## Calculated maximum gap near the Fermi level, defect formation energy and maximum shift of a host atom of oxygen interstitials

Listed here are 11 oxygen interstitials together with their maximum gap near the Fermi level, defect formation energy and maximum shift of a host atom, as calculated in the unnamed code at the r2SCAN level.

```
crystal    crystal structure                            defect  max. gap near the Fermi level (eV)  defect formation energy (eV)  max. shift of a host atom (Å)
InAu7O4                 C2/m  O interstitial, cell of 37 atoms                                 0.5                          -1.6                            1.9
NaZnAs                P4/nmm  O interstitial, cell of 25 atoms                                 0.8                          -1.5                            0.5
ScAlIn3N5                R3m  O interstitial, cell of 31 atoms                                 0.9                          -0.9                            0.6
Cd5SeS4                  R3m  O interstitial, cell of 31 atoms                                 1.1                           0.1                            0.7
ScTaPb2O6               Amm2  O interstitial, cell of 31 atoms                                 3.1                           0.9                            0.7
LiAlO2              P4_12_12  O interstitial, cell of 33 atoms                                 4.6                           1.7                            0.9
In2O3                   Ia-3  O interstitial, cell of 41 atoms                                 1.4                           1.7                            1.0
Zn3AlInO6                R3m  O interstitial, cell of 34 atoms                                 1.6                           1.8                            0.7
SiGe3O8                   C2  O interstitial, cell of 25 atoms                                 3.7                           2.0                            0.7
ZnBe5O6                   Cm  O interstitial, cell of 37 atoms                                 5.2                           2.2                            0.7
Al2O3                   R-3c  O interstitial, cell of 41 atoms                                 5.8                           9.5                            0.7
```

There is a broad tendency for the maximum gap near the Fermi level and the defect formation energy to rise together, with some exceptions. Compare the O interstitial in ScTaPb2O6 and the O interstitial in In2O3: the maximum gap near the Fermi level is larger for the O interstitial in ScTaPb2O6 (3.1 eV as opposed to 1.4 eV), yet the defect formation energy of the O interstitial in ScTaPb2O6 is lower, at 0.9 eV against 1.7 eV. Averaged over the 8 crystals that contain oxygen, the defect formation energy is 2.3 eV, compared with -0.8 eV for the others.

The energies listed are for neutral defects, and the atoms removed or added are exchanged with the pure elements.